We calculated the degree of spin polarisation near the Fermi level, net spin moment per atom and density of states near the Fermi level of 11 crystals that contain tin with PBEsol, using ABINIT, and collected the results in the table. You can get the mean atomic mass from the formula alone, without any calculation of the crystal.

| crystal | structure | degree of spin polarisation (%) | net moment per atom (μB) | mean atomic mass (u) | DOS within 0.2 eV of the Fermi level (states/eV per atom) |
|---|---|---|---|---|---|
| Fe3Sn | Fm-3m | 33 | 1.537 | 72 | 0.845 |
| MnRh2Sn | Heusler | 7 | 1.172 | 95 | 0.501 |
| MnAg2Sn | Heusler | 34 | 1.034 | 97 | 0.334 |
| MnNi2Sn | Heusler | 28 | 0.986 | 73 | 0.653 |
| VSiSnC | P3m1 | 35 | 0.765 | 52 | 0.580 |
| Mn3SnC | Pm-3m | 37 | 0.630 | 59 | 0.773 |
| Fe4Si3Sn | R3 | 66 | 0.499 | 53 | 0.870 |
| CoSn | CsCl type | 59 | 0.309 | 89 | 0.954 |
| VGe2Sn | P-4m2 | 79 | 0.222 | 79 | 0.724 |
| MnCoSn2O6 | R3 | 97 | 0.194 | 45 | 0.617 |
| VSnS4 | Cmmm | 65 | 0.173 | 50 | 0.400 |

MnCoSn2O6 has the highest degree of spin polarisation near the Fermi level, 97 %, and MnRh2Sn the lowest, 7 %. There is a clear tendency in the table. Crystals whose degree of spin polarisation near the Fermi level is higher usually have a net spin moment per atom that is smaller. An exception is VGe2Sn: its degree of spin polarisation near the Fermi level is higher than that of VSnS4 (79 % against 65 %), yet its net spin moment per atom is larger (0.222 μB against 0.173 μB).